The table below lists the band gaps I have calculated so far for 16 crystals of space group Cmcm, using PBEsol in GPAW. The crystal structures used here had already been relaxed with PBE before I ran these calculations. I list the mean atomic mass for reference. It comes from the chemical formula, not from the calculations.

```
crystal   band gap (eV)  mean atomic mass (u)
TaSbS5              0.0                  66.1
VInO4               2.9                  38.3
MgZrCl3             0.0                  44.4
SrHfO3              3.9                  62.8
MnSO4               1.4                  25.2
RbAuSe              1.7                 120.5
Si                  0.4                  28.1
Au2GeP2             0.0                 105.7
CsAu2Br3            1.3                 127.8
NiCu2Sn             0.0                  76.1
V2B3                0.0                  26.9
RbHgSe              0.0                 121.7
LiTaO3              3.4                  47.2
CuBiSCl2            0.6                  75.1
CsCaYTe3            1.4                 107.4
MgHfO3              3.0                  50.2
```

I see no clear relation between mean atomic mass and band gap in this table. Among the crystals that contain oxygen, 5 in all, the band gap averages 2.9 eV, against 0.5 eV for the others. I compared RbAuSe and RbHgSe, whose mean atomic mass is almost the same at 120.5 u and 121.7 u. Their band gap, however, is clearly different, 1.7 eV for the first and 0.0 eV for the second.